# Longitudinal speed of sound and formation energy of crystals of space group P-3m1

Listed below are the longitudinal speed of sound and formation energy of 8 crystals of space group P-3m1, as calculated with SevenNet-0 in SevenNet 0.13.0.

| crystal | longitudinal speed of sound (km/s) | formation energy (eV/atom) |
|---|---|---|
| CrMoC2 | 7.2 | 0.0327 |
| Mg3Sb2 | 3.9 | -0.3345 |
| Ni2IrSi6 | 5.3 | -0.4239 |
| Cr2MoN3 | 7.0 | -0.4306 |
| Be2AlNi3 | 6.1 | -0.5324 |
| Hf2MoCN2 | 5.7 | -1.0341 |
| Hf2PC | 4.9 | -1.0630 |
| Ba3Sc2HfO9 | 5.8 | -3.0265 |

In this table, formation energy and longitudinal speed of sound show no clear relation. Of all entries, CrMoC2 has the highest formation energy (0.0327 eV/atom) and Ba3Sc2HfO9 the lowest (-3.0265 eV/atom). A close match in formation energy does not mean a close match in longitudinal speed of sound. Ni2IrSi6 has -0.4239 eV/atom and Cr2MoN3 -0.4306 eV/atom, yet the longitudinal speed of sound is 5.3 km/s for the one and 7.0 km/s for the other.